# Crystals of four elements: mean nearest-neighbour distances

For 11 crystals of four elements, the mean nearest-neighbour distances were calculated with PBE+D3(BJ) in VASP 6.6.1. The values are given below. The column of mean atomic mass was obtained from the formula alone.

| crystal | structure | mean nearest-neighbour distance (Å) | mean atomic mass (u) |
|---|---|---|---|
| Sc2GeTe2Se2 | R3m | 2.68 | 82.24 |
| Zr2TeSeS2 | P3m1 | 2.63 | 75.52 |
| ZrHfSn2S8 | P3m1 | 2.56 | 63.63 |
| WMo3Te2Se6 | Pm | 2.56 | 100.06 |
| GeSn3SeS7 | P3m1 | 2.56 | 61.01 |
| Ta3ReTe4S4 | Pm | 2.53 | 113.97 |
| ZrTiP2Cl2 | Pmm2 | 2.50 | 45.32 |
| ScNbPS2 | R3m | 2.48 | 46.59 |
| LaSbN2Cl2 | Pmm2 | 2.37 | 59.93 |
| RbLiBr2O8 | R3m | 1.77 | 31.68 |
| CaCdH4O4 | P2/m | 1.25 | 22.05 |

Of all entries, the mean nearest-neighbour distance is largest for Sc2GeTe2Se2, at 2.68 Å, and smallest for CaCdH4O4, at 1.25 Å. A tendency is seen for the mean atomic mass to be higher in crystals whose mean nearest-neighbour distance is larger. Zr2TeSeS2 and Ta3ReTe4S4 run against this. Zr2TeSeS2 has the larger mean nearest-neighbour distance (2.63 Å against 2.53 Å), but its mean atomic mass, 75.52 u, is lower than the 113.97 u of Ta3ReTe4S4. A further exception is found for ZrTiP2Cl2 and LaSbN2Cl2: ZrTiP2Cl2 has the larger mean nearest-neighbour distance (2.50 Å against 2.37 Å), yet its mean atomic mass is lower than that of LaSbN2Cl2 (45.32 u against 59.93 u). GeSn3SeS7 (mean nearest-neighbour distance 2.56 Å, mean atomic mass 61.01 u) and Ta3ReTe4S4 (mean nearest-neighbour distance 2.53 Å, mean atomic mass 113.97 u) match in the one property but not in the other.